The table lists density, band gap and mean nearest-neighbour distance for 15 crystals that contain beryllium, calculated with PBEsol in Quantum ESPRESSO.

```
crystal      structure  density (g/cm³)  band gap (eV)  mean nearest-neighbour distance (Å)
MnBeN2        P6_3/mmc              5.4            0.0                                1.905
BeAlNi2        Heusler              6.2            0.0                                2.376
Zn3BeCd3Se7        R3m              5.4            0.8                                2.433
ZnBeTeSe          P3m1              5.3            1.3                                2.329
Be4SeS3          P-43m              3.0            2.4                                2.118
BeTe         NiAs type              6.1            0.0                                2.655
YTaBe2Si2        P-3m1              6.6            0.0                                2.355
ZrBeB            P-6m2              5.4            0.0                                2.177
BaBe2N2         I4/mcm              4.6            1.2                                1.902
ZnBe6CdO8         Imm2              4.2            2.8                                1.668
LaBe         CsCl type              5.5            0.0                                3.076
ZnBe3Se2S2         R3m              3.9            1.6                                2.163
KBeSb           P6_3mc              3.2            0.6                                2.738
Be3CdO4           Amm2              4.5            2.2                                1.672
CrBeN2        P6_3/mmc              5.3            0.5                                1.902
```

A higher density mostly goes with a smaller band gap. An exception: ZnBeTeSe has the higher density (5.3 g/cm³ against 3.2 g/cm³ for KBeSb) but a larger band gap (1.3 eV against 0.6 eV). YTaBe2Si2 shows the highest density here (6.6 g/cm³), while Be4SeS3 shows the lowest (3.0 g/cm³). The density of ZnBeTeSe (5.3 g/cm³) is close to that of ZrBeB (5.4 g/cm³), while the band gaps differ clearly (1.3 eV and 0.0 eV).